## Outward shift of the neighbours and defect formation energy of point defects in crystals that contain sulfur

Here we look at 16 point defects in crystals that contain sulfur. Their outward shift of the neighbours and defect formation energy were calculated in Quantum ESPRESSO 7.5 with PBE, and the table below shows the results.

| crystal | crystal structure | defect | mean outward shift of neighbours (Å) | defect formation energy (eV) |
|---|---|---|---|---|
| In2CS | R3m | In vacancy (4-fold site), cell of 27 atoms | 0.387 | 2.32 |
| La2Se2S | P-6m2 | Se vacancy, cell of 34 atoms | 0.218 | 2.20 |
| NbS2 | – | Nb vacancy, sheet, cell of 35 atoms | 0.196 | 2.85 |
| HfSn3S8 | R-3m | S vacancy (next to 1 Hf and 2 Sn), cell of 23 atoms | 0.160 | 1.12 |
| FeS2 | Pnnm | S-on-Fe antisite, cell of 24 atoms | 0.159 | 4.29 |
| Mg2BeSeS2 | P3m1 | Se-on-S antisite (next to 3 Be and 1 Mg), cell of 24 atoms | 0.088 | 0.11 |
| HfTiS4 | – | Ti vacancy, sheet, cell of 35 atoms | 0.085 | 7.79 |
| Zn2Cd3SeS4 | R3m | S vacancy (site 2 of 4), cell of 29 atoms | 0.037 | 2.89 |
| Zn4SeS3 | P3m1 | Zn vacancy (site 4 of 4), cell of 31 atoms | −0.018 | 3.86 |
| Pb4TeSeS2 | R3m | S vacancy (site 2 of 2), −2% biaxial strain in the (0001) plane, cell of 31 atoms | −0.040 | 2.12 |
| Cd6Se5S | Cm | Cd vacancy (site 2 of 6), cell of 23 atoms | −0.074 | 3.43 |
| ZnAlInS4 | R3m | Al-on-Zn antisite, cell of 28 atoms | −0.076 | −0.15 |
| ZnCdSeS | P3m1 | S-on-Se antisite, +1% biaxial strain in the (0001) plane, cell of 36 atoms | −0.087 | −0.03 |
| Al2CS | R3m | S vacancy, −2% biaxial strain in the (0001) plane, cell of 27 atoms | −0.207 | 2.82 |
| Cd4Te2SeS | P3m1 | Te vacancy (site 1 of 2), cell of 31 atoms | −0.231 | 2.30 |
| ZnCd4Te3S2 | R3m | Cd vacancy (next to 1 S and 3 Te), cell of 29 atoms | −0.304 | 2.18 |

If you compare the outward shift of the neighbours with the defect formation energy, you will not find a consistent pattern in this table. The 3 crystals that contain tellurium have a mean outward shift of the neighbours of −0.192 Å, while the others average 0.067 Å. As for the outward shift of the neighbours, the two ends of the range are marked by the In vacancy in In2CS with 0.387 Å and by the Cd vacancy in ZnCd4Te3S2 with −0.304 Å. We treat every defect as neutral and compute its energy for atoms exchanged with the pure elements.